Computed outward shift of the neighbours and maximum shift of a host atom of point defects in crystals that contain scandium

Calculations with SevenNet-0 in SevenNet 0.13.0 supply the outward shift of the neighbours and maximum shift of a host atom of 16 point defects in crystals that contain scandium, and the table collects the results.

| crystal | crystal structure | defect | mean outward shift of neighbours (Å) | max. shift of a host atom (Å) |
|---|---|---|---|---|
| Sc3InN4 | R-3m | N vacancy (next to 3 In and 3 Sc), cell of 31 atoms | 0.023 | 0.100 |
| ScZrHg6 | P-6m2 | Zr-on-Hg antisite (site 1 of 2), cell of 24 atoms | −0.022 | 0.237 |
| Sc2AlBiO6 | R3 | Bi vacancy, cell of 39 atoms | 0.015 | 0.311 |
| ScAl2InO6 | R3 | Al-on-Sc antisite, cell of 40 atoms | −0.125 | 0.186 |
| Sc2GaInO6 | R3 | O vacancy (site 2 of 2), cell of 39 atoms | 0.012 | 0.421 |
| ScFe2BiO6 | R3 | Bi-on-Sc antisite, cell of 40 atoms | 0.153 | 0.297 |
| Sc2SeO2 | I4/mmm | O vacancy, cell of 24 atoms | 0.223 | 0.251 |
| Sc3C2F | P-3m1 | F vacancy, cell of 23 atoms | 0.024 | 0.041 |
| ScZn3GaO6 | R3m | Ga-on-Zn antisite (site 3 of 3), cell of 33 atoms | −0.105 | 0.110 |
| ScN | rock salt | Sc vacancy, cell of 31 atoms | 0.127 | 0.127 |
| ScInN2 | R-3m | In vacancy, cell of 31 atoms | 0.119 | 0.130 |
| ScFeBi2O6 | R3 | Fe-on-Bi antisite (site 2 of 2), cell of 30 atoms | −0.228 | 0.369 |
| Sc3AlIn3N7 | Cm | Sc vacancy (site 2 of 3), cell of 27 atoms | 0.149 | 0.180 |
| ScIn3O6 | R3 | In vacancy (site 1 of 3), cell of 29 atoms | 0.223 | 0.267 |
| ScGaSiGeO7 | P1 | O vacancy (site 5 of 7), cell of 32 atoms | −0.378 | 0.644 |
| Y2Sc3AlN6 | P3m1 | Y-on-Sc antisite (site 3 of 3), cell of 36 atoms | 0.087 | 0.108 |

Comparing the outward shift of the neighbours with the maximum shift of a host atom across the table, we find no consistent pattern connecting them. The 3 crystals that contain gallium have a mean maximum shift of a host atom of 0.392 Å, compared with 0.200 Å for the remaining ones.